The table lists 11 point defects in crystals that contain zinc. For each crystal it gives the change in volume per atom and distance to the site's neighbours. All values were calculated with PBEsol in the unnamed code.

| crystal | crystal structure | defect | change in volume (%) | mean distance to neighbours (Å) |
|---|---|---|---|---|
| ZnSnSb2 | I-42d | Ge-doped, cell of 32 atoms | −2.0 | 2.546 |
| Sr2ZnBiP | P2_1/m | Ge-doped, cell of 30 atoms | −1.4 | 2.454 |
| ZnHgSeS | Pmm2 | P-doped, cell of 32 atoms | −1.0 | 2.370 |
| Mg2Zn2SiGeS8 | C2/m | Ga-doped, cell of 56 atoms | −0.1 | 2.476 |
| Mg2ZnCdSe4 | I-42m | As-doped, cell of 32 atoms | 0.1 | 2.554 |
| MgZn5O6 | Cm | Ga-doped, cell of 36 atoms | 0.7 | 1.883 |
| ZnGeN2 | Pna2_1 | Au-doped, cell of 32 atoms | 1.9 | 2.223 |
| ZnSiP2 | I-42d | Sn-doped, cell of 32 atoms | 2.2 | 2.473 |
| Cu2ZnSnSe4 | I-42m | Bi-doped, cell of 40 atoms | 4.1 | 2.817 |
| ZnO | R3m | 20% In | 7.5 | 2.168 |
| ZnS | P6_3mc | 25% In | 10.2 | 2.646 |

The change in volume per atom ranges from −2.0 % to 10.2 %. The low end is Ge-doped ZnSnSb2. The high end is ZnS with 25% In. The change in volume per atom does not follow the distance to the site's neighbours in any clear way here.